Computed distance to the site's neighbours, change in volume per atom and maximum gap near the Fermi level across calcium-doped crystals

Below are 9 calcium-doped crystals with their distance to the site's neighbours, change in volume per atom and maximum gap near the Fermi level, as calculated in the unnamed code with r2SCAN+D3(BJ)-ATM.

| crystal | crystal structure | defect | mean distance to neighbours (Å) | change in volume (%) | max. gap near the Fermi level (eV) |
|---|---|---|---|---|---|
| Ga2O3 | C2/m | Ca-doped, cell of 30 atoms | 2.13 | 4.141 | 2.941 |
| Mg2Ge | antifluorite | Ca-doped, cell of 24 atoms | 2.83 | 2.660 | 0.561 |
| MgO2 | Pa-3 | Ca-doped, cell of 48 atoms | 2.27 | 2.255 | 4.614 |
| Cu2ZnSnS4 | I-4 | Ca-doped, cell of 32 atoms | 2.64 | 1.308 | 0.611 |
| ZrO2 | P4_2/nmc | Ca-doped, cell of 48 atoms | 2.28 | 1.058 | 4.563 |
| YTaO4 | P2/c | Ca-doped, cell of 24 atoms | 2.42 | 0.620 | 4.559 |
| LaY3O6 | P3m1 | Ca-doped, cell of 40 atoms | 2.31 | 0.431 | 4.515 |
| SrSiO3 | cubic perovskite | Ca-doped, cell of 40 atoms | 2.55 | −0.859 | 4.004 |
| Bi2Se3 | R-3m | Ca-doped, cell of 35 atoms | 2.96 | −1.129 | 0.913 |

The largest maximum gap near the Fermi level in the table belongs to Ca-doped MgO2 (4.614 eV), the smallest maximum gap near the Fermi level to Ca-doped Mg2Ge (0.561 eV). There is a rough trend that the maximum gap near the Fermi level is smaller where the distance to the site's neighbours is larger.

The trend breaks for Ca-doped YTaO4 and Ca-doped Ga2O3. Ca-doped YTaO4 has a distance to the site's neighbours of 2.42 Å and Ca-doped Ga2O3 one of 2.13 Å, yet the maximum gap near the Fermi level is 4.559 eV for Ca-doped YTaO4 and 2.941 eV for Ca-doped Ga2O3, so larger for Ca-doped YTaO4. Averaged over the 6 crystals that contain oxygen, the maximum gap near the Fermi level is 4.199 eV. For the rest it is 0.695 eV.